## Calculated volume per atom, minimum direct gap and effective hole mass for crystals of two elements

The numbers in this table are calculated, not measured: volume per atom, minimum direct gap and effective hole mass for 14 crystals of two elements, from TPSS runs in VASP 6.6.1.

| crystal | volume per atom (Å³) | minimum direct gap (eV) | hole mass (mₑ) |
|---|---|---|---|
| AlP (zinc blende) | 20.694 | 3.494 | 0.364 |
| InP (zinc blende) | 26.337 | 0.594 | 0.117 |
| AlSb (wurtzite) | 29.897 | 1.125 | 0.226 |
| AlAs (wurtzite) | 23.246 | 1.948 | 0.316 |
| Sn3N4 (I-43d) | 14.805 | 0.317 | 0.836 |
| CdSe (zinc blende) | 29.809 | 0.706 | 0.183 |
| GeO2 (Pbca) | 9.799 | 2.212 | 4.574 |
| ZnSe (zinc blende) | 22.961 | 1.457 | 0.246 |
| ZnO (wurtzite) | 12.184 | 0.774 | 0.419 |
| HfSe2 (Pca2_1) | 22.836 | 1.195 | 0.275 |
| GaAs (zinc blende) | 23.313 | 0.431 | 0.067 |
| CdS (zinc blende) | 26.135 | 1.236 | 0.319 |
| FeS2 (Pnnm) | 13.590 | 1.406 | 0.834 |
| HfO2 (Pbca) | 13.111 | 4.426 | 1.714 |

- In most cases the crystal with the larger effective hole mass has the smaller volume per atom.
- AlSb and GaAs don't fit this. The effective hole mass of AlSb is larger (0.226 mₑ vs. 0.067 mₑ), but its volume per atom of 29.897 Å³ is larger than the 23.313 Å³ of GaAs.
- The effective hole mass runs from 0.067 mₑ for GaAs up to 4.574 mₑ for GeO2.
- Among the crystals, 3 contain oxygen. Their mean effective hole mass is 2.236 mₑ, against 0.344 mₑ for the remaining ones.